The table lists the minimum direct gaps of 9 crystals of space group C2/m, calculated with PBE in FLEUR MaX-R8.1. The structures used here were not relaxed with the same method. They had been relaxed with PBEsol first. The mean atomic mass comes straight from the formula. It is not an output of the calculations.

```
crystal     mean atomic mass (u)  minimum direct gap (eV)
Ba4P2ClF                    83.2                     1.10
Mg2ZnCdSe4                  67.8                     0.52
Ru3OsP8                     61.8                     1.04
YIn3N4                      61.2                     0.64
K2BaSnO4                    49.8                     1.91
VInCd2O6                    48.7                     1.27
Sc3In2N5                    43.5                     1.40
Sc3InN4                     38.2                     1.45
ScAlO3                      24.0                     4.44
```

A rough rule holds in this set. A higher mean atomic mass tends to come with a smaller minimum direct gap. Treat it as a tendency only. Not every pair follows the trend. For Ba4P2ClF the mean atomic mass is 83.2 u and the minimum direct gap is 1.10 eV. For YIn3N4 they are 61.2 u and 0.64 eV. So Ba4P2ClF has the higher mean atomic mass, but its minimum direct gap is larger.

Which crystal has the largest minimum direct gap? It is ScAlO3, at 4.44 eV. The smallest belongs to Mg2ZnCdSe4, at 0.52 eV. Compare two groups. Group one: the 3 crystals that contain oxygen, with a mean minimum direct gap of 2.54 eV. Group two: the rest, with 1.02 eV. Not all of these crystals may be possible to make. Calculations of this kind do not show it, and some exist only on paper.